This table summarises the lattice thermal conductivity at 300 K and basal-plane thermal expansion coefficient at 300 K of 11 crystals that contain sulfur. Each value comes from a PET-OMAD-S calculation run in UPET 0.3.1.

\begin{tabular}{lrr}
\hline
crystal & lattice thermal conductivity at 300 K (W/(m K)) & basal-plane thermal expansion coefficient at 300 K (×10⁻⁶/K) \\
\hline
ZnBeS2 (P-4m2) & 30.36 & 6.0 \\
Zn2TeS (R3m) & 9.78 & 1.6 \\
MgCdSeS (P3m1) & 7.94 & 0.7 \\
CdZnS2 (P3m1) & 6.98 & 5.7 \\
KYS2 (R-3m) & 4.63 & 14.9 \\
RbScS2 (R-3m) & 4.25 & 14.5 \\
RbLuS2 (R-3m) & 2.91 & 23.4 \\
NaInS2 (R-3m) & 2.59 & 19.0 \\
KBiS2 (R-3m) & 2.03 & 22.1 \\
RbBiS2 (R-3m) & 1.85 & 18.5 \\
InTlS2 (R-3m) & 1.32 & 10.5 \\
\hline
\end{tabular}

Crystals with a higher lattice thermal conductivity at 300 K generally have a smaller basal-plane thermal expansion coefficient at 300 K, although the trend is not without exceptions. RbLuS2 and InTlS2 go against this tendency. RbLuS2 has the higher lattice thermal conductivity at 300 K (2.91 W/(m K) against 1.32 W/(m K)), yet its basal-plane thermal expansion coefficient at 300 K is larger (23.4 ×10⁻⁶/K against 10.5 ×10⁻⁶/K). The mean basal-plane thermal expansion coefficient at 300 K is 4.4 ×10⁻⁶/K among the 3 crystals that contain zinc and 15.4 ×10⁻⁶/K among the rest. RbLuS2 tops the table for basal-plane thermal expansion coefficient at 300 K with 23.4 ×10⁻⁶/K, while MgCdSeS comes last with 0.7 ×10⁻⁶/K.